The following values of density of states near the Fermi level, longitudinal speed of sound and Fermi velocity were calculated for 8 crystals of space group P4/mmm that contain boron with PBEsol, using VASP 6.6.1.

| crystal | DOS within 0.2 eV of the Fermi level (states/eV per atom) | longitudinal speed of sound (km/s) | mean Fermi velocity (×10⁵ m/s) |
|---|---|---|---|
| TaNbB2 | 0.20 | 6.872 | 5.605 |
| Zr2BC | 0.35 | 7.623 | 6.844 |
| ZrTaB2 | 0.32 | 6.443 | 7.681 |
| ZrVB2 | 0.38 | 7.739 | 6.146 |
| ZrHfB2 | 0.56 | 5.830 | 6.578 |
| HfTaB2 | 0.31 | 5.710 | 7.767 |
| TiTaB2 | 0.34 | 6.746 | 7.047 |
| ScBN2 | 0.16 | 10.186 | 4.803 |

The Fermi velocity is mostly lower where the longitudinal speed of sound is higher, though not in every case. TiTaB2 and ZrHfB2 run against this tendency: TiTaB2 has the higher longitudinal speed of sound (6.746 km/s against 5.830 km/s), yet its Fermi velocity is higher (7.047 ×10⁵ m/s against 6.578 ×10⁵ m/s). The 4 crystals that contain tantalum have a mean longitudinal speed of sound of 6.443 km/s, the others one of 7.845 km/s. Of the crystals listed, ScBN2 has the highest longitudinal speed of sound (10.186 km/s) and HfTaB2 the lowest longitudinal speed of sound (5.710 km/s). In the series TiTaB2 6.746 km/s, ZrTaB2 6.443 km/s, HfTaB2 5.710 km/s, one element is replaced by the next one down its group, and the longitudinal speed of sound falls at each step.